The table below lists the distance to the site's neighbours and change in volume per atom of 14 point defects in crystals that contain zinc, calculated with PBEsol in the unnamed code.

| crystal | crystal structure | defect | mean distance to neighbours (Å) | change in volume (%) |
|---|---|---|---|---|
| Zn5Au | P-62m | 3.33% Al | 2.7450 | 1.1 |
| Cu2ZnSnS4 | I-42m | Mo-doped, cell of 40 atoms | 2.2802 | 0.9 |
| ZnCu2GeS4 | I-42m | Cd-doped, cell of 40 atoms | 2.5036 | 1.3 |
| MgZn4Se4S | R3m | Li-doped, cell of 30 atoms | 2.4800 | 0.3 |
| Zn2GeSnAs4 | I-4 | In-doped, cell of 40 atoms | 2.6045 | -0.3 |
| ZnIn2SnAs4 | I-42m | Te-doped, cell of 32 atoms | 2.8244 | 2.2 |
| ZnHgTeSe | R3m | Ag-doped, cell of 28 atoms | 2.6644 | 0.5 |
| ZnGa2S4 | P-42m | Au-doped, cell of 28 atoms | 2.4257 | 1.3 |
| Lu2Zn17 | R-3m | Cd-doped, cell of 38 atoms | 2.6552 | 1.6 |
| Cu2ZnSnSe4 | I-4 | Ga-doped, cell of 32 atoms | 2.4564 | 2.2 |
| ZnSb | Pbca | Ge-doped, cell of 32 atoms | 2.5446 | -1.4 |
| La2Zn17 | R-3m | Hf-doped, cell of 38 atoms | 3.2113 | -2.5 |
| ZnTe | zinc blende | 6.25% Ga | 2.7493 | 1.4 |
| ZnS | P6_3mc | 6.25% In | 2.5639 | 2.8 |

- Of all entries, Hf-doped La2Zn17 has the largest distance to the site's neighbours (3.2113 Å) and Mo-doped Cu2ZnSnS4 the smallest (2.2802 Å).
- Between distance to the site's neighbours and change in volume per atom, the table shows no evident trend.
- The 5 crystals that contain sulfur have a mean distance to the site's neighbours of 2.4507 Å, while the others average 2.7172 Å.
- Ge-doped ZnSb and ZnS with 6.25% In have nearly the same distance to the site's neighbours (2.5446 Å and 2.5639 Å) but clearly different values of change in volume per atom (-1.4 % and 2.8 %).